Single layers: density of states near the Fermi level and work function

For 16 single layers we calculated the density of states near the Fermi level and work function with PBE, using GPAW, and the results are collected in the following table. The crystal structures had been relaxed with PBEsol before these calculations.

| crystal | DOS within 0.2 eV of the Fermi level (states/eV per atom) | work function (eV) |
|---|---|---|
| Zr3VS8 | 0.362 | 5.861 |
| FeRuTeC | 0.805 | 4.127 |
| CoBi2Te4 | 0.384 | 4.106 |
| Nb2PdS6 | 0.157 | 5.642 |
| NbWS4 | 0.446 | 5.958 |
| ReSeS | 0.270 | 4.394 |
| ZrHfNb2Se8 | 0.438 | 5.020 |
| NiBi2Te4 | 0.702 | 4.290 |
| WSnS4 | 0.285 | 5.531 |
| ReWS4 | 0.485 | 4.271 |
| WSnTe4 | 0.590 | 4.703 |
| VSbSe4 | 0.599 | 5.287 |
| TaWS4 | 0.410 | 5.827 |
| Pt2WO6 | 0.808 | 7.192 |
| TaNbTe4 | 0.928 | 4.965 |
| VSnS4 | 0.419 | 5.931 |

The largest work function belongs to Pt2WO6 (7.192 eV). The smallest work function belongs to CoBi2Te4 (4.106 eV). In this table the work function and the density of states near the Fermi level are not related in any clear way.